**Calculated minimum direct gaps for crystals that contain oxygen**

I ran HSE06 calculations in VASP for 13 crystals that contain oxygen, and the table gives their minimum direct gaps. Before these calculations, I relaxed the crystal structures with PBEsol. I did not calculate the mean atomic mass. It comes directly from the chemical formula.

```
crystal             mean atomic mass (u)  minimum direct gap (eV)
TiPbSO2 (P4/mmm)                   63.83                     0.78
ZrPb2O6 (P-3m1)                    66.85                     1.43
Ba2SrSn3O9 (Cmmm)                  57.49                     2.89
Ti2GePbO6 (P4/mmm)                 47.16                     3.02
BaNiO3 (P6_3mc)                    48.80                     3.21
Na2TiMoO6 (R3)                     28.58                     3.26
GaInO3 (P6_3/mmc)                  46.51                     3.48
Ti2SnPb3O9 (Cmm2)                  65.34                     3.51
ZrTiPb2O6 (I4/m)                   64.95                     3.60
HfSnO4 (I4_1/amd)                  60.20                     4.18
HfO2 (rutile)                      70.16                     5.63
CdP2O6 (P-31m)                     30.04                     6.67
Al2O3 (R-3c)                       20.39                     7.96
```

Across the table, the minimum direct gap and the mean atomic mass vary without a clear pattern between them. Although BaNiO3 and Na2TiMoO6 match closely in minimum direct gap (3.21 eV against 3.26 eV), their mean atomic mass is clearly different (48.80 u against 28.58 u). The 5 crystals that contain lead have a mean minimum direct gap of 2.47 eV, the others a mean of 4.66 eV.